This table gives Poisson's ratio, elastic constant C11 and elastic constant C33 for 12 crystals that contain hafnium. None of these values are measured. They come from r2SCAN calculations carried out in the unnamed code. The mean atomic mass is included for reference. It is fixed by the formula, not computed.

```
crystal,mean atomic mass (u),Poisson's ratio,C11 (GPa),C33 (GPa)
ZrHfSe4 (I-4m2),97.60,0.23,176,39.25
ZrHfS4 (I-4m2),66.33,0.26,203,47.41
HfZn3Al3 (R-3m),65.08,0.24,198,154.51
HfZn2Ga (P4/mmm),94.74,0.23,208,193.24
HfSiS (P4/nmm),79.55,0.22,271,236.52
Hf2Co (I4/mcm),138.64,0.38,197,237.84
CaMgHf2P4 (P4/mmm),68.16,0.23,227,253.90
Hf3AlC2 (P6_3/mmc),97.75,0.18,361,300.98
HfTiPC (P4/mmm),67.34,0.22,318,462.30
MgHfO3 (P4/mbm),50.16,0.36,247,495.41
HfTi2C2N (I4mm),52.04,0.19,516,571.75
HfTaC2 (P4/nmm),95.87,0.19,571,653.80
```

The elastic constant C11 and the Poisson's ratio tend to move in opposite directions here: a higher elastic constant C11 usually comes with a lower Poisson's ratio. Compare MgHfO3 with ZrHfSe4. Although MgHfO3 has the higher elastic constant C11 (247 GPa versus 176 GPa), its Poisson's ratio of 0.36 is higher than the 0.23 of ZrHfSe4. Averaged over the 4 crystals that contain carbon, the Poisson's ratio is 0.20. For the remaining crystals the mean is 0.27.